**Calculated effective electron mass and minimum direct gap of crystals of space group P6_3mc**

This report covers 7 crystals of space group P6_3mc. Their effective electron mass and minimum direct gap were obtained from LDA calculations carried out in GPAW and are given in the following table. The structures used here were relaxed beforehand with PBEsol.

```
crystal    electron mass (mₑ)  minimum direct gap (eV)
BaGeO3                  0.354                    3.526
ZnS                     0.163                    2.003
MgS                     0.249                    3.210
K6ZnS4                  0.329                    1.859
CdS                     0.101                    0.882
MgZnCdTe3               0.086                    0.859
Zn2GeO3                 0.280                    1.048
```

The values of effective electron mass are bounded by those of BaGeO3 and MgZnCdTe3, at 0.354 mₑ and 0.086 mₑ respectively. Crystals with a larger effective electron mass tend to have a larger minimum direct gap as well, although the relation is not strict. The comparison of K6ZnS4 with MgS runs against this tendency. Although the effective electron mass of K6ZnS4 is larger, at 0.329 mₑ compared with 0.249 mₑ, its minimum direct gap of 1.859 eV is smaller than the 3.210 eV of MgS. A similar departure is observed when Zn2GeO3 is compared with ZnS. The effective electron mass is larger for Zn2GeO3 (0.280 mₑ) than for ZnS (0.163 mₑ), whereas the minimum direct gap of Zn2GeO3 (1.048 eV) is smaller than that of ZnS (2.003 eV).